# Crystals of two elements: calculated density of states near the Fermi level and degree of spin polarisation near the Fermi level

The table below lists density of states near the Fermi level and degree of spin polarisation near the Fermi level for 10 crystals of two elements. All values were calculated with PBE in PySCF 2.15.1.

| crystal | structure | DOS within 0.2 eV of the Fermi level (states/eV per atom) | degree of spin polarisation (%) |
|---|---|---|---|
| TiW | P4/mmm | 1.20 | 0 |
| DyGa2 | P6/mmm | 0.42 | 10 |
| TbO | rock salt | 0.40 | 18 |
| MnPt3 | Cu3Au type | 0.77 | 20 |
| FeGe | P6/mmm | 0.76 | 32 |
| Fe3Sn | Fm-3m | 0.93 | 52 |
| GaFe3 | Fm-3m | 1.02 | 52 |
| NdS | rock salt | 1.47 | 81 |
| CoPd | CsCl type | 1.51 | 88 |
| TmN | rock salt | 2.32 | 99 |

As a general tendency, the degree of spin polarisation near the Fermi level is higher in crystals whose density of states near the Fermi level is higher. For TiW and FeGe the pattern is reversed: TiW leads in density of states near the Fermi level (1.20 states/eV per atom against 0.76 states/eV per atom), yet its degree of spin polarisation near the Fermi level is lower (0 % against 32 %). TmN shows the highest density of states near the Fermi level in the table, at 2.32 states/eV per atom, while TbO shows the lowest, at 0.40 states/eV per atom.